Each row is one of 11 crystals that contain tantalum. The columns give the density, volume per atom and formation energy. These are calculated values, obtained with r2SCAN in VASP 6.6.1.

| crystal | structure | density (g/cm³) | volume per atom (Å³) | formation energy (eV/atom) |
|---|---|---|---|---|
| Ta2AlCu | Pmmm | 12.0 | 15.7 | -0.0906 |
| Ta2WMoP4 | P3m1 | 10.5 | 15.1 | -0.7638 |
| Ba2TaSnO6 | Fm-3m | 7.4 | 15.1 | -2.8035 |
| K3TaO8 | I-42m | 3.9 | 15.0 | -1.6037 |
| Sc2TaNbO8 | C222 | 5.1 | 13.2 | -3.4221 |
| Ta2O5 | C2/c | 8.7 | 12.0 | -3.1143 |
| Sc2TaNbO8 | P1 | 5.8 | 11.8 | -3.4231 |
| TaNbV2Ni12 | Fmm2 | 9.8 | 11.5 | -0.2524 |
| Hf2Ta3N5 | Amm2 | 14.4 | 11.2 | -1.4147 |
| TaNb5N6 | Imm2 | 9.3 | 10.9 | -1.3777 |
| TaB2 | P6_3/mmc | 11.5 | 9.8 | -0.6948 |

The table shows a trend. Where the formation energy is higher, the density is mostly higher. One exception is TaNbV2Ni12. It has a higher formation energy than Hf2Ta3N5 (-0.2524 eV/atom against -1.4147 eV/atom), but its density is lower (9.8 g/cm³ against 14.4 g/cm³).

Likewise, K3TaO8 has a higher formation energy than Ta2O5, -1.6037 eV/atom against -3.1143 eV/atom, but a lower density, 3.9 g/cm³ against 8.7 g/cm³. Of the crystals listed, 5 contain oxygen. On average their density is 6.2 g/cm³. The other crystals average 11.2 g/cm³.